**Elastic constant C11 and volume per atom across crystals of space group P4/mmm that contain nitrogen**

The table lists 9 crystals of space group P4/mmm that contain nitrogen with their elastic constant C11 and volume per atom. I calculated all values with PET-OMat-S in UPET 0.3.1.

| crystal | C11 (GPa) | volume per atom (Å³) |
|---|---|---|
| TiVN2 | 483.2 | 9.216 |
| WMoN2 | 472.6 | 10.345 |
| HfVN2 | 409.8 | 10.523 |
| ZrVN2 | 410.6 | 10.750 |
| HfVCN | 441.4 | 10.776 |
| Zr2HfTiN4 | 497.8 | 11.482 |
| CeHfN2 | 298.6 | 13.791 |
| YInN2 | 294.0 | 14.033 |
| Mg6Zn2AlN | 83.2 | 21.597 |

The volume per atom and the elastic constant C11 tend to move in opposite directions in this table. I note an exception in Zr2HfTiN4 and HfVN2. The volume per atom is 11.482 Å³ for Zr2HfTiN4 and 10.523 Å³ for HfVN2, and the elastic constant C11 is 497.8 GPa and 409.8 GPa, so the elastic constant C11 of Zr2HfTiN4 is higher.